For 9 crystals that contain gallium I ran WC calculations in SIESTA. The table gives the resulting formation energy and effective hole mass. The mean atomic mass is not computed. I derived it from the formula.

\begin{tabular}{lrrrr}
\hline
crystal & structure & mean atomic mass (u) & formation energy (eV/atom) & hole mass (mₑ) \\
\hline
GaAlAs2 & Cm & 61.64 & -0.40 & 0.152 \\
Al3Ga2As4P & Imm2 & 55.11 & -0.43 & 0.198 \\
Al3Ga3As2P4 & Cm & 46.99 & -0.46 & 0.218 \\
Al3Ga3AsP5 & Cm & 43.33 & -0.48 & 0.253 \\
AlGa3In2N6 & P31m & 45.82 & -0.65 & 0.373 \\
Sc2AlGaN4 & Cm & 30.33 & -1.56 & 0.426 \\
Al3GaS6 & R3 & 34.30 & -1.13 & 0.662 \\
GaIn2BiO6 & R3 & 60.43 & -1.55 & 1.927 \\
KNaGa2O4 & P-1 & 33.19 & -1.95 & 2.093 \\
\hline
\end{tabular}

Where the formation energy is higher, the effective hole mass is mostly smaller. Al3GaS6 and Sc2AlGaN4 go against this. Al3GaS6 has the higher formation energy (-1.13 eV/atom against -1.56 eV/atom), yet its effective hole mass is larger: 0.662 mₑ against 0.426 mₑ.

Not all of these crystals are known to be makeable. Some are only hypothetical, and calculations like these do not settle the question.